This table holds the band gap and effective hole mass of 9 crystals of three elements. The numbers come from r2SCAN calculations run in Quantum ESPRESSO. Structure relaxation was a separate step. It used another method, PBEsol.

| crystal | band gap (eV) | hole mass (mₑ) |
|---|---|---|
| RbLiS2 (P3m1) | 1.75 | 1.498 |
| NaLiS2 (P3m1) | 1.52 | 1.367 |
| RbLi3I4 (Pm-3m) | 4.18 | 0.805 |
| ZnHgS2 (P2) | 0.68 | 0.745 |
| NaAgBr2 (P4/mmm) | 1.50 | 0.601 |
| MgCd2S3 (P3m1) | 1.97 | 0.453 |
| HfPtSi (half-Heusler) | 1.55 | 0.421 |
| NaSrP (P-62m) | 1.76 | 0.368 |
| CaCd2P2 (P-3m1) | 1.29 | 0.207 |

Plot band gap against effective hole mass for these crystals. The points show no clear pattern. Split the table into two groups. The 3 crystals that contain lithium have a mean effective hole mass of 1.223 mₑ. The rest have a mean of 0.466 mₑ. The effective hole mass spans from 0.207 mₑ for CaCd2P2 to 1.498 mₑ for RbLiS2.